We report the band gap and Young's modulus of 13 crystals that contain bismuth. All values were obtained from optB88-vdW calculations performed with CP2K.

```
crystal	band gap (eV)	Young's modulus (GPa)
KZnBi (P4/nmm)	0.00	25.34
SnBiSbTe4 (R3m)	0.35	48.61
BiSbBr6 (R3)	2.34	16.06
HgSiBiN (P3m1)	0.00	25.80
AgBiO2 (R-3m)	0.91	60.83
CsBiS2 (R-3m)	1.20	56.70
BiSbTeSe2 (R3m)	0.38	51.14
BiSbTe2Se (R3m)	0.16	45.53
Ba3SrBiSb (Pmmm)	0.00	37.23
AlGaBi2 (P3m1)	0.00	51.93
CuBiTeCl2 (Cmcm)	1.17	32.73
Bi2Te2Se (R-3m)	0.20	45.21
Ba3SrBiSb (Imm2)	0.00	37.33
```

The present results reveal no clear association between band gap and Young's modulus.